# Computed volumes per atom of crystals of space group R3m

Here we have 9 crystals of space group R3m. Their volumes per atom were computed with SevenNet-0, using SevenNet. Unlike the other columns, the mean atomic mass needs no calculation, since the formula fixes it.

| crystal | volume per atom (Å³) | mean atomic mass (u) |
|---|---|---|
| Li2HN | 8.63 | 7.22 |
| SiC3 | 8.07 | 16.03 |
| Si7SnC8 | 11.21 | 25.71 |
| MgZnO2 | 12.34 | 30.42 |
| Al4SbP3 | 22.61 | 40.33 |
| Ga2PN | 16.74 | 46.11 |
| GaInN2 | 13.88 | 53.14 |
| CdSnSe2 | 33.58 | 97.27 |
| Ge4PbTe2Se3 | 27.34 | 98.98 |

There is a clear tendency in the table for a larger volume per atom to come with a higher mean atomic mass. The tendency does not hold for Al4SbP3 and GaInN2. The volume per atom is 22.61 Å³ for Al4SbP3 and 13.88 Å³ for GaInN2, while the mean atomic mass is 40.33 u and 53.14 u respectively, so the mean atomic mass of Al4SbP3 is lower. Of all entries, CdSnSe2 has the largest volume per atom, at 33.58 Å³, and SiC3 the smallest, at 8.07 Å³.